The table below gives the longitudinal speed of sound, elastic constant C13 and elastic constant C44 of 12 crystals that contain aluminium, calculated with PBEsol in the unnamed code.

```
crystal,structure,longitudinal speed of sound (km/s),C13 (GPa),C44 (GPa)
AlGa4Co5,P4/mmm,6.0,168.9,129.27
Ti3AlC2,P6_3/mmc,9.0,74.2,127.62
Al3Rh2Ru,P4/mmm,6.8,134.0,121.01
AlRuN2,P-4m2,7.3,217.3,88.41
HfAlCN,R3m,6.5,96.2,79.89
YAlIn2O6,R3,6.5,100.9,70.33
AlGa2In3N6,P3m1,6.4,96.2,57.39
Al3Ru3W2,P-6m2,5.5,170.0,49.55
AlIn4As2P3,R3m,4.7,37.0,27.29
GaAlSb2,P3m1,4.3,25.1,22.99
AlIn4Sb5,R3m,3.7,25.4,19.40
Al3Ag,I4/mmm,5.1,54.3,15.68
```

The longitudinal speed of sound ranges from 3.7 km/s for AlIn4Sb5 up to 9.0 km/s for Ti3AlC2. Taken as a whole, the table suggests that a higher elastic constant C44 usually accompanies a higher longitudinal speed of sound. An exception is AlRuN2 compared with AlGa4Co5: although the longitudinal speed of sound of AlRuN2 is higher (7.3 km/s against 6.0 km/s), its elastic constant C44 is lower (88.41 GPa against 129.27 GPa).